Calculations with PBE, performed in Quantum ESPRESSO 7.5, yield the density of states near the Fermi level and work function of the 21 films with (001) faces listed below.

```
crystal,crystal structure,film,DOS within 0.2 eV of the Fermi level (states/eV per atom),work function (eV)
Ti(001),–,"12 Å, Ti at the surface",2.123,4.04
RhRu3(001),Cmcm,4.3 Å,1.502,5.02
TiCu(001),P4/nmm,11.8 Å,1.139,4.15
Zr2Ag(001),I4/mmm,18.2 Å,1.097,3.72
Fe2Co(001),Fmmm,12.1 Å,0.747,4.82
V2Ni3H5(001),–,"9 Å, V at the surface",0.693,4.14
In5As3N2(001),–,"14 Å, N at the surface",0.682,4.49
Ta3Si4Ge2(001),C2,13.3 Å,0.647,4.30
CoSb2(001),P2_1/c,5.8 Å,0.641,4.24
MnSi(001),P2_13,4.5 Å,0.634,4.43
PdBi2(001),C2/m,11.2 Å,0.499,4.11
CaSi(001),Cmcm,7.8 Å,0.488,3.43
Ti2NbN3(001),I4/mmm,12.9 Å,0.484,3.20
InTe(001),rock salt,18.9 Å,0.470,4.41
PdSbS(001),P2_13,9.4 Å,0.440,4.76
La2GeC3(001),–,"13 Å, Ge at the surface",0.381,5.00
Zr3Hf2Si10(001),–,"9 Å, Hf at the surface",0.376,4.37
Li2Ag5(001),C2/m,8.6 Å,0.350,3.05
Mo3Si4Ge2(001),C2/m,18.6 Å,0.346,4.52
Mg2Ag5(001),C2/m,6.6 Å,0.333,3.99
WO2(001),P4_2/mnm,5.4 Å,0.177,3.78
```

No systematic dependence of the density of states near the Fermi level on the work function can be discerned among the crystals listed. The work function hardly distinguishes Ti(001) from Mg2Ag5(001) (4.04 eV against 3.99 eV). The density of states near the Fermi level, however, is 2.123 states/eV per atom for Ti(001) and 0.333 states/eV per atom for Mg2Ag5(001).